The calculations used SevenNet-0 in SevenNet and cover 6 crystals of space group Cm. For each, the table gives the formation energy and maximum zone-centre phonon frequency without LO shift.

| crystal | formation energy (eV/atom) | max. phonon at Γ, no LO shift (cm⁻¹) |
|---|---|---|
| Al2B3P2N3 | -0.57 | 970 |
| Y3Sc2GaN6 | -1.48 | 608 |
| Ga4P3F3 | -1.14 | 433 |
| Al2GaAsP2 | -0.53 | 396 |
| AlIn4AsP4 | -0.29 | 387 |
| TaW3Mo3 | -0.12 | 176 |

There is a tendency for the maximum zone-centre phonon frequency without LO shift to be lower where the formation energy is higher. The tendency does not hold for Al2B3P2N3 and Y3Sc2GaN6. Although Al2B3P2N3 has a higher formation energy, -0.57 eV/atom compared with -1.48 eV/atom, its maximum zone-centre phonon frequency without LO shift of 970 cm⁻¹ is higher than the 608 cm⁻¹ of Y3Sc2GaN6.